Crystals of space group Imma and their calculated densities of states near the Fermi level

For 7 crystals of space group Imma, the table gives the densities of states near the Fermi level. These are calculated values, obtained with LDA in SIESTA. Before these calculations, the structures were relaxed with a different method, PBEsol. The mean atomic mass column is read off the formula of each crystal and was not calculated.

| crystal | mean atomic mass (u) | DOS within 0.2 eV of the Fermi level (states/eV per atom) |
|---|---|---|
| AlNiCu | 50 | 0.489 |
| WMo | 140 | 0.523 |
| AlCuIr | 94 | 0.528 |
| TiMoN | 53 | 0.610 |
| AlCoCu | 50 | 0.708 |
| FeCo | 57 | 0.776 |
| NbCoCu | 72 | 1.306 |

The density of states near the Fermi level is highest for NbCoCu, at 1.306 states/eV per atom, and lowest for AlNiCu, at 0.489 states/eV per atom. For these crystals, the mean atomic mass does not rise or fall in any regular way with the density of states near the Fermi level. The mean density of states near the Fermi level is 0.930 states/eV per atom for the 3 crystals that contain cobalt and 0.537 states/eV per atom for all the others.